Table of minimum optical phonon frequency, mean nearest-neighbour distance, band gap and maximum zone-centre phonon frequency without LO shift for crystals of space group I-4m2 that contain tellurium

Ran 16 crystals of space group I-4m2 that contain tellurium in GPAW with PBEsol. The table lists the resulting minimum optical phonon frequency, mean nearest-neighbour distance, band gap and maximum zone-centre phonon frequency without LO shift.

| crystal | min. optical phonon at Γ (cm⁻¹) | mean nearest-neighbour distance (Å) | band gap (eV) | max. phonon at Γ, no LO shift (cm⁻¹) |
|---|---|---|---|---|
| Hg3TeS2 | 18.0 | 2.611 | 0.000 | 247.48 |
| MgScTe2I | −25.0 | 2.819 | 0.832 | 278.93 |
| MgCd2Te2S | 37.5 | 2.666 | 1.093 | 286.28 |
| Mg3Te2Se | 45.7 | 2.689 | 2.107 | 294.10 |
| Zn3TeS2 | 59.9 | 2.390 | 1.139 | 304.21 |
| KLiZnTe2 | 70.2 | 2.902 | 1.523 | 349.60 |
| Mg3TeSe2 | 52.5 | 2.616 | 1.975 | 306.23 |
| Zn2HgTe2Se | 27.8 | 2.587 | 0.225 | 191.75 |
| Hg3Te2S | 16.4 | 2.704 | 0.000 | 212.99 |
| Zn3Te2Se | 50.9 | 2.543 | 1.056 | 207.03 |
| Cd2HgTe3 | 25.8 | 2.805 | 0.174 | 148.19 |
| MgHg2Te3 | 21.9 | 2.801 | 0.202 | 254.99 |
| KLiCdTe2 | 58.9 | 3.015 | 1.353 | 290.05 |
| ZnHg2Te3 | 22.6 | 2.728 | 0.000 | 171.72 |
| KLiMgTe2 | 60.1 | 2.995 | 2.153 | 326.26 |
| BeCd2Te2S | 46.6 | 2.502 | 0.951 | 460.12 |

6 crystals contain mercury. Their mean band gap is 0.100 eV. The others average 1.418 eV. Sorting by band gap roughly sorts by minimum optical phonon frequency too. A larger band gap mostly goes with a higher minimum optical phonon frequency. MgScTe2I is an exception with respect to ZnHg2Te3. Its band gap is larger (0.832 eV against 0.000 eV), but its minimum optical phonon frequency is lower (−25.0 cm⁻¹ against 22.6 cm⁻¹).

Expect the PBEsol band gaps to be smaller than measured ones, as they usually are. The table lists some phonon frequencies as negative. These are imaginary frequencies. They show that this form of the structure is not stable.